# Table of elastic constant C13, Poisson's ratio, transverse speed of sound and lattice parameter a for crystals of space group P-3m1 that contain tin

The elastic constant C13, Poisson's ratio, transverse speed of sound and lattice parameter a reported here for 10 crystals of space group P-3m1 that contain tin are calculated values. I obtained them with r2SCAN, as implemented in the unnamed code, and list them in the table.

| crystal | C13 (GPa) | Poisson's ratio | transverse speed of sound (km/s) | a (Å) |
|---|---|---|---|---|
| Sn3SeS2 | 42.8 | 0.261 | 2.43 | 4.1591 |
| SiSn5 | 22.7 | 0.251 | 2.32 | 4.5205 |
| ZnNiSn2 | 49.7 | 0.298 | 2.24 | 4.1856 |
| NiAgSn2 | 64.1 | 0.316 | 2.09 | 4.1032 |
| SnPb2Se3 | 38.9 | 0.254 | 2.02 | 4.3324 |
| CuPdSn2 | 76.3 | 0.347 | 2.00 | 4.0960 |
| CuAgSn2 | 50.2 | 0.326 | 1.91 | 4.2320 |
| PdPtSn2 | 92.3 | 0.361 | 1.89 | 4.1172 |
| CuAuSn2 | 59.9 | 0.340 | 1.79 | 4.2529 |
| AgAuSn2 | 47.4 | 0.367 | 1.46 | 4.3546 |

I observe a general tendency for the elastic constant C13 to be lower in crystals whose lattice parameter a is larger, with some exceptions. I find a departure from this tendency in CuAuSn2 and Sn3SeS2. The lattice parameter a is 4.2529 Å for CuAuSn2 and 4.1591 Å for Sn3SeS2, so it is larger for CuAuSn2, yet the elastic constant C13 of CuAuSn2, 59.9 GPa, is higher than the 42.8 GPa of Sn3SeS2. A similar lattice parameter a does not imply a similar elastic constant C13 here. The lattice parameter a of NiAgSn2 is 4.1032 Å and that of PdPtSn2 is 4.1172 Å, but their elastic constants C13 are 64.1 GPa and 92.3 GPa.